Shear modulus and longitudinal speed of sound across crystals that contain selenium

I ran r2SCAN calculations in VASP 6.6.1 for 10 crystals that contain selenium. The table gives their shear modulus and longitudinal speed of sound.

<table>
<tr><th>crystal</th><th>structure</th><th>shear modulus (GPa)</th><th>longitudinal speed of sound (km/s)</th></tr>
<tr><td>Ca4Se3S</td><td>Pm-3m</td><td>34.69</td><td>5.338</td></tr>
<tr><td>AlCdAsSe</td><td>R3m</td><td>28.40</td><td>4.594</td></tr>
<tr><td>MgCdSeS</td><td>Pmm2</td><td>17.58</td><td>4.442</td></tr>
<tr><td>GaAgSe2</td><td>P-4m2</td><td>18.36</td><td>3.845</td></tr>
<tr><td>MgHgSe2</td><td>P-4m2</td><td>15.58</td><td>3.522</td></tr>
<tr><td>Cd4TeSe3</td><td>Pmm2</td><td>14.98</td><td>3.515</td></tr>
<tr><td>SiSe2</td><td>I-42d</td><td>17.37</td><td>3.507</td></tr>
<tr><td>Pb2SeS</td><td>P-3m1</td><td>30.69</td><td>3.504</td></tr>
<tr><td>Cd2TeSe</td><td>R3m</td><td>14.67</td><td>3.406</td></tr>
<tr><td>Hg4TeSe3</td><td>Pmm2</td><td>13.33</td><td>2.883</td></tr>
</table>

Ca4Se3S comes out with the highest longitudinal speed of sound, 5.338 km/s. At the other end is Hg4TeSe3, with 2.883 km/s. Crystals with a higher shear modulus mostly have a higher longitudinal speed of sound as well. It is a tendency, not a strict rule.

Pb2SeS and MgCdSeS go against this. Pb2SeS has the higher shear modulus, 30.69 GPa against 17.58 GPa. Yet its longitudinal speed of sound is lower, 3.504 km/s against 4.442 km/s. The mean longitudinal speed of sound is 3.268 km/s for the 3 crystals that contain tellurium. It is 4.107 km/s for all others.